# Crystals that contain fluorine and their mean nearest-neighbour distance and band gap

Below are 10 crystals that contain fluorine with their mean nearest-neighbour distance and band gap. The values come from calculations with AM05, run in ABINIT 10.8.3. The mean atomic mass is not a calculated result. It follows from the formula.

```
crystal,structure,mean nearest-neighbour distance (Å),mean atomic mass (u),band gap (eV)
AlF3,ReO3 type,1.805,21,7.696
Al2GaF9,P-3m1,1.814,25,6.209
GaF3,ReO3 type,1.891,32,4.258
BaLiF3,cubic perovskite,2.161,40,6.642
KBaF3,cubic perovskite,2.528,47,4.509
CdF2,fluorite,2.341,50,2.994
SnF2,fluorite,2.524,52,3.262
BaAgF3,cubic perovskite,2.447,60,0.218
RbHgF3,cubic perovskite,2.475,69,0.502
PbF2,fluorite,2.568,82,4.405
```

The mean atomic mass and the mean nearest-neighbour distance tend to rise together. A higher mean atomic mass mostly goes with a larger mean nearest-neighbour distance. One exception is BaAgF3. It has a higher mean atomic mass than KBaF3 (60 u against 47 u), but a smaller mean nearest-neighbour distance (2.447 Å against 2.528 Å). The mean nearest-neighbour distance ranges from 1.805 Å for AlF3 to 2.568 Å for PbF2.